Elastic constant C33, Young's modulus and longitudinal speed of sound: crystals of space group P6_3/mmc

Below are 13 crystals of space group P6_3/mmc, each with its elastic constant C33, Young's modulus and longitudinal speed of sound as calculated with PET-MAD-S 1.6 in UPET.

```
crystal  C33 (GPa)  Young's modulus (GPa)  longitudinal speed of sound (km/s)
NaAgAs          48                  58.86                                 3.8
NaAuTe          31                  30.86                                 2.6
BaAgBi          52                  60.51                                 3.0
Ta4SiC3        354                 283.78                                 5.2
ScAl3C3        288                 310.57                                10.0
Pd             258                 111.19                                 4.4
Ga2Mo          264                 136.22                                 5.1
MgReN2         417                 364.17                                 6.3
NaIn2           39                  48.94                                 3.3
LuAl3C3        301                 320.04                                 7.7
Zr2RuN         368                 223.65                                 6.1
NaPd2          149                  93.65                                 4.2
InPd2          235                  87.26                                 4.0
```

The elastic constant C33 ranges from 31 GPa for NaAuTe up to 417 GPa for MgReN2. Crystals with a higher elastic constant C33 mostly have a higher Young's modulus too. ScAl3C3 and Zr2RuN are one counterexample. The elastic constant C33 of Zr2RuN (368 GPa) is higher than that of ScAl3C3 (288 GPa), but the Young's modulus of Zr2RuN (223.65 GPa) is lower than that of ScAl3C3 (310.57 GPa). Mean elastic constant C33: 67 GPa for the 4 crystals that contain sodium, 282 GPa for all others.